Computed values of maximum zone-centre phonon frequency without LO shift, density, minimum direct gap and lattice parameter a for crystals of space group I-42m that contain sulfur

The following table contains maximum zone-centre phonon frequency without LO shift, density, minimum direct gap and lattice parameter a for 8 crystals of space group I-42m that contain sulfur. The values were calculated with the unnamed plane-wave code at the r2SCAN level.

| crystal | max. phonon at Γ, no LO shift (cm⁻¹) | density (g/cm³) | minimum direct gap (eV) | a (Å) |
|---|---|---|---|---|
| TiZnCu2S4 | 411.0 | 4.06 | 0.985 | 5.35 |
| Zr2HfTiS8 | 405.9 | 4.50 | 1.035 | 6.18 |
| HfZnCu2S4 | 372.6 | 5.26 | 1.472 | 5.45 |
| MgCd3S4 | 340.1 | 4.12 | 2.120 | 5.82 |
| MgCu2SiS4 | 503.1 | 3.44 | 2.121 | 5.39 |
| Be2AlCuS4 | 565.5 | 3.01 | 2.740 | 5.05 |
| Li3PS4 | 535.4 | 1.91 | 3.272 | 5.57 |
| LiMg2InS4 | 365.4 | 2.72 | 3.286 | 5.69 |

Where the density is higher, the minimum direct gap is, as a rule, smaller. An exception is formed by HfZnCu2S4 and TiZnCu2S4: the density of HfZnCu2S4 (5.26 g/cm³) is higher than that of TiZnCu2S4 (4.06 g/cm³), yet its minimum direct gap (1.472 eV) is larger than that of TiZnCu2S4 (0.985 eV).